**Formation energy and density of states near the Fermi level of crystals of space group P-31m**

The table below lists the formation energy and density of states near the Fermi level of 12 crystals of space group P-31m. All values were calculated with PBEsol in VASP 6.6.1.

```
crystal  formation energy (eV/atom)  DOS within 0.2 eV of the Fermi level (states/eV per atom)
CrP2O6                       −1.937                                                       0.32
Mn2ZnO6                      −1.467                                                       0.39
Nb2N                         −1.105                                                       0.39
PdAs2O6                      −1.014                                                       0.43
CdBi2O6                      −0.920                                                       0.33
PtAs2O6                      −0.901                                                       0.36
Ti6O                         −0.866                                                       0.75
SrBi2S6                      −0.290                                                       0.46
Fe2Ir7                       −0.015                                                       1.06
Co7Ni2                        0.007                                                       1.02
Ni2Ir7                        0.043                                                       1.26
Pd2Ir7                        0.082                                                       1.18
```

The formation energy ranges from −1.937 eV/atom for CrP2O6 to 0.082 eV/atom for Pd2Ir7. A higher density of states near the Fermi level usually goes together with a higher formation energy in this table. Mn2ZnO6 and CdBi2O6 run against this tendency. Mn2ZnO6 has the higher density of states near the Fermi level (0.39 states/eV per atom against 0.33 states/eV per atom), yet its formation energy is lower (−1.467 eV/atom against −0.920 eV/atom).